The table below gathers 10 single layers and gives their mean nearest-neighbour distance, ionisation energy and effective electron mass, all calculated with r2SCAN+rVV10 in VASP.

| crystal | mean nearest-neighbour distance (Å) | ionisation energy (eV) | electron mass (mₑ) |
|---|---|---|---|
| GeSnSb4Te8 | 3.00 | 4.803 | 0.096 |
| Bi2Te3 | 3.10 | 5.640 | 0.106 |
| GeBi2Te4 | 3.01 | 5.363 | 0.111 |
| GeBiSbTe4 | 2.98 | 5.121 | 0.111 |
| Tl2O | 2.53 | 5.056 | 0.134 |
| SnSe2 | 2.71 | 6.336 | 0.321 |
| SnS2 | 2.57 | 7.102 | 0.372 |
| PtSnSe4 | 2.55 | 5.765 | 0.436 |
| Hg2MoO4 | 1.90 | 7.314 | 0.508 |
| ZrNCl | 2.34 | 6.933 | 0.542 |

Broadly speaking, a larger effective electron mass goes hand in hand with a smaller mean nearest-neighbour distance in this table. The trend does not always hold. SnS2 has a larger effective electron mass than Tl2O (0.372 mₑ against 0.134 mₑ), yet its mean nearest-neighbour distance is larger: 2.57 Å compared with 2.53 Å. Of all the crystals listed, Bi2Te3 has the largest mean nearest-neighbour distance, namely 3.10 Å, and Hg2MoO4 the smallest, namely 1.90 Å.